**Calculated Debye temperature, effective electron mass and volume per atom of crystals that contain sodium**

Below are the Debye temperature, effective electron mass and volume per atom of 16 crystals that contain sodium. They come from PBEsol calculations in the unnamed code.

| crystal | elastic Debye temperature (K) | electron mass (mₑ) | volume per atom (Å³) |
|---|---|---|---|
| K2Na3Cl5 (I4/mmm) | 267.78 | 0.420 | 25.721 |
| Na4HgAs2 (R-3m) | 184.58 | 0.168 | 27.912 |
| Na2Al3AgO6 (C2/c) | 604.69 | 0.401 | 9.871 |
| Na2HfZnO4 (C2/m) | 440.03 | 0.364 | 11.519 |
| K2Na2I2O (I4/mmm) | 171.52 | 0.308 | 30.244 |
| Na3CrI6 (P-31c) | 108.94 | 5.291 | 35.432 |
| Na4Mg4Sb3P (Cm) | 229.13 | 0.097 | 29.712 |
| KNaNb2O6 (R3m) | 365.73 | 0.672 | 12.610 |
| NaScZn4N4 (P2/m) | 557.76 | 0.143 | 11.235 |
| Na2LiTaSe3S (Cm) | 115.03 | 1.639 | 38.237 |
| Na3TaSe3S (R3m) | 109.91 | 2.130 | 43.670 |
| NaGaSnS4 (I-4) | 200.21 | 0.360 | 25.468 |
| NaLi3Cu4O4 (Imm2) | 386.37 | 0.650 | 12.321 |
| KNa2Cl3 (Immm) | 272.66 | 0.412 | 24.912 |
| Cs2NaCuO2 (C2/m) | 123.10 | 0.845 | 29.576 |
| Na3ClF2 (C2/c) | 335.24 | 0.487 | 15.880 |

The Debye temperature ranges from 108.94 K for Na3CrI6 to 604.69 K for Na2Al3AgO6. Debye temperature and volume per atom mostly run in opposite directions. A higher Debye temperature usually comes with a smaller volume per atom. Compare Na4Mg4Sb3P with Na4HgAs2. The Debye temperature of Na4Mg4Sb3P is higher, at 229.13 K against 184.58 K. But its volume per atom is larger, at 29.712 Å³ against 27.912 Å³. The 3 crystals that contain sulfur have a mean Debye temperature of 141.72 K. The others have a mean of 311.35 K.